**Computed effective hole mass, minimum direct gap and effective electron mass for crystals that contain molybdenum**

The following 6 crystals that contain molybdenum are shown with effective hole mass, minimum direct gap and effective electron mass. The calculations used LDA and were run in GPAW. All calculations start from structures relaxed with rev-vdW-DF2. The mean atomic mass needs no calculation. The formula alone fixes it.

| crystal | hole mass (mₑ) | mean atomic mass (u) | minimum direct gap (eV) | electron mass (mₑ) |
|---|---|---|---|---|
| CrMoSe4 (P-6m2) | 1.438 | 77.31 | 0.6 | 1.4 |
| MoS2 (P6_3/mmc) | 0.773 | 53.36 | 1.7 | 0.6 |
| WMoO4 (P-3m1) | 0.512 | 57.30 | 1.2 | 0.6 |
| W2Mo2Te7Se (P3m1) | 1.418 | 127.65 | 0.8 | 0.5 |
| WMoO4 (P-6m2) | 0.476 | 57.30 | 1.2 | 0.6 |
| MoSiBr4N2 (Amm2) | 0.918 | 58.96 | 1.7 | 1.1 |

- The effective hole mass and the mean atomic mass tend to go together. A larger effective hole mass usually comes with a higher mean atomic mass.
- An exception is MoS2. It has a larger effective hole mass than WMoO4 (P-6m2) (0.773 mₑ and 0.476 mₑ), yet a lower mean atomic mass (53.36 u and 57.30 u).
- The effective hole mass ranges from 0.476 mₑ for WMoO4 (P-6m2) to 1.438 mₑ for CrMoSe4.
- For effective hole mass, CrMoSe4 and W2Mo2Te7Se are close, at 1.438 mₑ and 1.418 mₑ. For mean atomic mass they are far apart, at 77.31 u and 127.65 u.